## Band gaps across crystals with the rock-salt structure

Using Elk 10.4.9 at the revPBE level, we have calculated the band gaps of 9 crystals with the rock-salt structure, and the table below sets them side by side. The crystal structures used here had been relaxed beforehand with PBEsol. Unlike the other columns, the mean atomic mass is not calculated but simply read off from the formula.

| crystal | band gap (eV) | mean atomic mass (u) |
|---|---|---|
| AlN | 4.72 | 20.49 |
| SnO | 0.00 | 67.35 |
| AgF | 0.00 | 63.43 |
| AgCl | 1.02 | 71.66 |
| BaTe | 1.64 | 132.47 |
| NaCl | 5.47 | 29.22 |
| SrTe | 1.74 | 107.61 |
| AgBr | 0.78 | 93.89 |
| CaTe | 1.50 | 83.84 |

- Consider AgF 0.00 eV, AgCl 1.02 eV, AgBr 0.78 eV. Here one element moves down its group of the periodic table, and the band gap goes up at some steps and down at others.
- For these crystals, knowing the band gap tells us little about the mean atomic mass, since the two are not clearly related here.
- If we separate out the 3 crystals that contain silver, their mean band gap comes to 0.60 eV, compared with 2.51 eV for the others.